Crystals of space group P-3m1: formation energy and density

The table lists the formation energy and density of 11 crystals of space group P-3m1. All values were calculated with LAK in VASP 6.6.1.

| crystal | formation energy (eV/atom) | density (g/cm³) |
|---|---|---|
| Al2InF9 | -3.595 | 3.47 |
| Al3RhRu2 | -0.917 | 7.85 |
| MgBe2P2 | -0.509 | 2.43 |
| Al3Ni2Rh | -0.744 | 6.57 |
| YScAl2O6 | -3.570 | 4.19 |
| Mg3As2 | -0.620 | 3.46 |
| Al2PbC2 | 0.330 | 6.49 |
| Cs2NaCl3 | -2.204 | 3.20 |
| CaAl2C2 | -0.337 | 3.01 |
| SiGe | 0.050 | 3.78 |
| Mg3Sb2 | -0.319 | 3.91 |

The density ranges from 2.43 g/cm³ for MgBe2P2 to 7.85 g/cm³ for Al3RhRu2. Sort the crystals by density. The formation energy then rises and falls without a clear trend. Al2InF9 and Mg3As2 have nearly the same density, 3.47 g/cm³ and 3.46 g/cm³. Their formation energy differs clearly: -3.595 eV/atom against -0.620 eV/atom. Now group the crystals. Those that contain aluminium number 6. Their density averages 5.26 g/cm³, against 3.36 g/cm³ for the others.